# Point defects in crystals that contain antimony: computed substitution energy and distance to the site's neighbours

Calculations with PBEsol in the unnamed code were carried out for 16 point defects in crystals that contain antimony, and the resulting substitution energy and distance to the site's neighbours are collected in the table.

| crystal | crystal structure | defect | substitution energy (eV) | mean distance to neighbours (Å) |
|---|---|---|---|---|
| BiSb3Te6 | – | I-doped, sheet, cell of 30 atoms | -0.17 | 3.27 |
| Mg3BiSb | P3m1 | In-doped, −0.8% biaxial strain in the (0001) plane, cell of 30 atoms | 0.94 | 3.17 |
| In7Sb2As5 | C2/m | Sn-doped, cell of 28 atoms | 0.10 | 3.00 |
| In3Sb2P | P3m1 | Pb-doped, cell of 24 atoms | 0.89 | 2.91 |
| Nb3Sb | Pm-3n | Ge-doped, cell of 32 atoms | 0.08 | 2.87 |
| In4BSb3As2 | R3m | Pb-doped, cell of 30 atoms | 0.87 | 2.87 |
| ZrZn4Sb2As2 | P4/mmm | Hf-doped, cell of 36 atoms | 0.38 | 2.80 |
| ScPd6Sb | P4/mmm | Ga-doped, cell of 32 atoms | -0.34 | 2.77 |
| Al2In5Sb3As4 | R3m | Ga-doped, cell of 42 atoms | 0.21 | 2.62 |
| In2SbAs | P-4m2 | Al-doped, cell of 32 atoms | -0.21 | 2.59 |
| GaInSb2 | P1 | As-doped, cell of 36 atoms | -0.20 | 2.58 |
| Ni3Cu3Sb2 | P-4m2 | Ge-doped, cell of 32 atoms | -0.39 | 2.58 |
| SbS2 | – | Se-doped, sheet, cell of 30 atoms | 0.14 | 2.55 |
| ZnSb | Pbca | Ge-doped, cell of 32 atoms | 0.52 | 2.54 |
| NiSb | NiAs type | Ge-doped, cell of 32 atoms | 0.10 | 2.52 |
| Ga4Sb3As | P-43m | S-doped, cell of 32 atoms | 0.24 | 2.52 |

Similar distance to the site's neighbours does not mean similar substitution energy here: Hf-doped ZrZn4Sb2As2 and Ga-doped ScPd6Sb are at 2.80 Å and 2.77 Å in distance to the site's neighbours, but at 0.38 eV and -0.34 eV in substitution energy. No clear relation between distance to the site's neighbours and substitution energy is seen in this table.